Computed mean nearest-neighbour distance and work function across films with (110) faces

Below are the mean nearest-neighbour distance and work function of 11 films with (110) faces. All values come from PBEsol calculations run in Quantum ESPRESSO 7.5.

| crystal | crystal structure | film | mean nearest-neighbour distance (Å) | work function (eV) |
|---|---|---|---|---|
| NiO2(110) | I4/m | 13.3 Å | 1.844 | 7.457 |
| Fe2PdPt(110) | Pmmm | 8.7 Å | 2.596 | 5.008 |
| MnCoNi2(110) | Pmmm | 6.1 Å | 2.410 | 4.963 |
| TiAl(110) | Pmmm | 7.1 Å | 2.747 | 4.334 |
| AuSn4(110) | Ccce | 8.5 Å | 2.791 | 4.153 |
| Al5In2Cu7(110) | – | 14 Å, In at the surface | 2.549 | 4.084 |
| Li2CdAg4Pb(110) | – | 9 Å, Pb at the surface | 2.762 | 3.937 |
| TiCrN2(110) | P4/mmm | 6.2 Å | 2.042 | 3.503 |
| TiN(110) | rock salt | 4.5 Å | 2.042 | 3.298 |
| ZrSi(110) | Cmcm | 10.5 Å | 2.554 | 2.800 |
| HfTiN2(110) | P4/mmm | 4.4 Å | 2.103 | 2.767 |

For mean nearest-neighbour distance, the range runs from 1.844 Å for NiO2(110) up to 2.791 Å for AuSn4(110). No clear connection between mean nearest-neighbour distance and work function appears in these results.